Crystals of three elements compared by minimum direct gaps

The table lists the minimum direct gaps of 7 crystals of three elements, calculated with sX-LDA in VASP 6.6.1. All crystal structures had first been relaxed with HSE06. The formula alone fixes the mean atomic mass, so it is not a result of the calculations.

| crystal | structure | minimum direct gap (eV) | mean atomic mass (u) |
|---|---|---|---|
| AlBN2 | R3m | 5.1 | 16.45 |
| Ga2In3P5 | I-4m2 | 1.2 | 63.88 |
| YVO4 | I4_1/a | 4.5 | 33.97 |
| BaCu2O2 | I4_1/amd | 3.0 | 59.28 |
| RhSbS | P2_13 | 1.6 | 85.58 |
| CdCN2 | R-3m | 3.1 | 38.11 |
| LaLuS3 | Pnma | 3.1 | 82.01 |

Where the mean atomic mass is higher, the minimum direct gap tends to be smaller. The tendency does not hold for LaLuS3 against BaCu2O2. With a mean atomic mass of 82.01 u against 59.28 u, LaLuS3 still has a minimum direct gap of 3.1 eV, which is larger than the 3.0 eV of BaCu2O2.